Data for crystals that contain sulfur: degree of spin polarisation near the Fermi level, density of states near the Fermi level and net spin moment per atom

The table below lists the degree of spin polarisation near the Fermi level, density of states near the Fermi level and net spin moment per atom of 12 crystals that contain sulfur, as calculated with PBEsol in FLEUR. The mean atomic mass is included for reference. It is obtained from the formula, not from the calculations.

| crystal | structure | degree of spin polarisation (%) | DOS within 0.2 eV of the Fermi level (states/eV per atom) | net moment per atom (μB) | mean atomic mass (u) |
|---|---|---|---|---|---|
| TbS | rock salt | 92.9 | 4.273 | 2.80 | 95 |
| Sm2TeS2 | P-3m1 | 98.4 | 3.093 | 2.00 | 98 |
| GdS | zinc blende | 71.1 | 1.851 | 3.50 | 95 |
| Eu3SO2 | P-3m1 | 90.7 | 1.283 | 3.45 | 87 |
| YFeS3 | cubic perovskite | 69.4 | 0.839 | 0.52 | 48 |
| LaFeS3 | cubic perovskite | 70.1 | 0.769 | 0.52 | 58 |
| CrS | NiAs type | 0.2 | 0.754 | 1.17 | 42 |
| Sr2IrS2O2 | I4/mmm | 15.6 | 0.649 | 0.07 | 66 |
| Co3Ge2S2 | R-3m | 14.6 | 0.624 | 0.07 | 55 |
| CoPb3S4 | Cmmm | 60.5 | 0.538 | 0.34 | 101 |
| InCo3BiS2 | R-3m | 25.4 | 0.517 | 0.11 | 81 |
| Co3Sn2S2 | R-3m | 31.2 | 0.513 | 0.13 | 68 |

Of the crystals listed, TbS has the highest density of states near the Fermi level, at 4.273 states/eV per atom, and Co3Sn2S2 the lowest, at 0.513 states/eV per atom. As a rule, the crystals with the higher density of states near the Fermi level are also those with the larger net spin moment per atom. An exception is found in Sr2IrS2O2 and Co3Sn2S2: Sr2IrS2O2 has the higher density of states near the Fermi level of the two (0.649 states/eV per atom against 0.513 states/eV per atom), yet its net spin moment per atom is smaller than that of Co3Sn2S2 (0.07 μB against 0.13 μB). A mean density of states near the Fermi level of 0.548 states/eV per atom is found for the 4 crystals that contain cobalt, compared with 1.689 states/eV per atom for the rest.